Band gap and mean nearest-neighbour distance for a set of crystals that contain indium

For 9 crystals that contain indium, the table gives the band gap and mean nearest-neighbour distance as calculated with r2SCAN+rVV10. The calculations were run in VASP.

| crystal | structure | band gap (eV) | mean nearest-neighbour distance (Å) |
|---|---|---|---|
| InAu3 | Cu3Au type | 0.00 | 2.95 |
| AlIn2Sb3 | P3m1 | 0.60 | 2.74 |
| Ga2In2SbAs3 | P3m1 | 0.00 | 2.56 |
| GaInSe3 | R3m | 0.73 | 2.50 |
| GaInS2 | Cm | 1.87 | 2.40 |
| In2PN | P-4m2 | 0.00 | 2.30 |
| YAl2InN4 | P2/m | 1.98 | 2.14 |
| AlInO3 | Imma | 2.47 | 1.93 |
| InBN2 | P-62m | 1.29 | 1.63 |

Looking down the columns, the crystals with the larger mean nearest-neighbour distance usually have the smaller band gap. AlIn2Sb3 and In2PN go against this. The mean nearest-neighbour distance of AlIn2Sb3 is larger (2.74 Å against 2.30 Å), but its band gap is larger than that of In2PN (0.60 eV against 0.00 eV). The smallest mean nearest-neighbour distance belongs to InBN2, at 1.63 Å. The largest belongs to InAu3, at 2.95 Å.